**Values of effective hole mass and band gap for crystals of space group Cm that contain sulfur**

The following 6 crystals of space group Cm that contain sulfur are shown with effective hole mass and band gap. The calculations used SCAN and were run in VASP. The structures were relaxed with rev-vdW-DF2 before these calculations. The mean atomic mass was not calculated with the other values. It is taken from the formula.

| crystal | hole mass (mₑ) | band gap (eV) | mean atomic mass (u) |
|---|---|---|---|
| BiSbTe2S | 0.238 | 0.57 | 123.6 |
| W2Mo2Te6SeS | 0.576 | 0.54 | 119.7 |
| Bi2Sb2Te3SeS2 | 0.252 | 0.56 | 118.7 |
| BiSbTeSeS | 0.851 | 0.46 | 113.9 |
| Bi2Sb2TeSe3S2 | 0.489 | 0.55 | 109.0 |
| BiSbSe2S | 0.335 | 0.48 | 104.1 |

Crystals with a larger band gap mostly have a smaller effective hole mass. Compare W2Mo2Te6SeS and BiSbSe2S. The band gap is larger for W2Mo2Te6SeS (0.54 eV) than for BiSbSe2S (0.48 eV). The effective hole mass is larger for W2Mo2Te6SeS (0.576 mₑ) than for BiSbSe2S (0.335 mₑ).